Calculated values: densities of states near the Fermi level of crystals that contain lead

This table covers 9 crystals that contain lead. Their densities of states near the Fermi level were obtained from calculations with SCAN in GPAW. Before these calculations, the structures had been relaxed using PBE. The mean atomic mass is determined by the formula and is independent of the calculations.

```
crystal,structure,DOS within 0.2 eV of the Fermi level (states/eV per atom),mean atomic mass (u)
PbBi,P4/mmm,0.5,208
MgPb3,P-6m2,0.5,161
GePb,P-3m1,0.5,140
SiGe3Pb4,Pm,0.3,134
GePb2C,P3m1,0.4,125
GePb3C2,I-4m2,0.2,120
SiGe3Pb2,P3m1,0.1,110
Cr6GaPb,Pm-3,0.7,74
V6GaPb,Pm-3,1.4,73
```

Of all entries, the highest density of states near the Fermi level belongs to V6GaPb (1.4 states/eV per atom) and the lowest density of states near the Fermi level to SiGe3Pb2 (0.1 states/eV per atom). No consistent trend connects the mean atomic mass with the density of states near the Fermi level in this table.